**Band gaps of crystals of space group P6_3/mmc**

For 14 crystals of space group P6_3/mmc we have calculated the band gaps with PBE0, using VASP, and the results are collected in the following table. All crystal structures were first relaxed with a different method, namely r2SCAN, and then used in these calculations. Unlike the other columns, the mean atomic mass is not calculated but follows from the formula alone.

| crystal | mean atomic mass (u) | band gap (eV) |
|---|---|---|
| RbNiCl3 | 50 | 4.77 |
| Mg2ZnO3 | 27 | 4.61 |
| Rb3Cr2Cl9 | 49 | 4.56 |
| LiAlS2 | 25 | 3.58 |
| AlAgS2 | 50 | 3.33 |
| AlCuS2 | 39 | 3.16 |
| AlAuS2 | 72 | 3.15 |
| YInCd2O5 | 57 | 3.12 |
| Rb3Mo2Cl9 | 55 | 3.10 |
| ScInCd2O5 | 52 | 3.04 |
| Rb3W2Cl9 | 67 | 2.75 |
| AlInCd2O5 | 50 | 2.39 |
| BaPtS3 | 86 | 2.27 |
| BaPdS3 | 68 | 1.56 |

The largest band gap in the table belongs to RbNiCl3 (4.77 eV), the smallest to BaPdS3 (1.56 eV). On the whole, the mean atomic mass is lower where the band gap is larger. This is a tendency, not a strict law. The tendency does not hold for AlAuS2 and AlInCd2O5. Here the crystal with the larger band gap, AlAuS2 (3.15 eV against 2.39 eV), has the higher mean atomic mass: 72 u against 50 u. Along the series AlCuS2 3.16 eV, AlAgS2 3.33 eV, AlAuS2 3.15 eV, in which a single element moves down its group, the band gap does not change monotonically.